We calculated the distance to the site's neighbours, density of states near the Fermi level and change in volume per atom of 8 indium-doped crystals with PBEsol, using the unnamed code. The results are listed below.

```
crystal  crystal structure                      defect  mean distance to neighbours (Å)  DOS within 0.4 eV of the Fermi level (states/eV per atom)  change in volume (%)
NbN              NiAs type  In-doped, cell of 36 atoms                           2.3058                                                      0.271                  1.20
Cu                     fcc  In-doped, cell of 27 atoms                           2.6028                                                      0.281                  3.04
ZrN              rock salt  In-doped, cell of 32 atoms                           2.2835                                                      0.300                  0.54
CoSi2             fluorite  In-doped, cell of 48 atoms                           2.6162                                                      0.317                  3.16
Ta5Si3              I4/mcm  In-doped, cell of 32 atoms                           2.8416                                                      0.344                  1.59
AlNi             CsCl type  In-doped, cell of 32 atoms                           2.6628                                                      0.386                  3.60
Al                  I4/mmm  In-doped, cell of 36 atoms                           2.9213                                                      0.390                  1.65
Ge2Sn3                  Cm  In-doped, cell of 30 atoms                           3.1023                                                      0.448                 −0.18
```

Compared pair by pair, the crystal whose distance to the site's neighbours is larger usually has the higher density of states near the Fermi level too. In-doped NbN and In-doped ZrN go against this tendency. In-doped NbN has the larger distance to the site's neighbours (2.3058 Å against 2.2835 Å), yet its density of states near the Fermi level is lower: 0.271 states/eV per atom against 0.300 states/eV per atom. In-doped Ge2Sn3 has the highest density of states near the Fermi level in the table, 0.448 states/eV per atom, and In-doped NbN has the lowest density of states near the Fermi level, 0.271 states/eV per atom.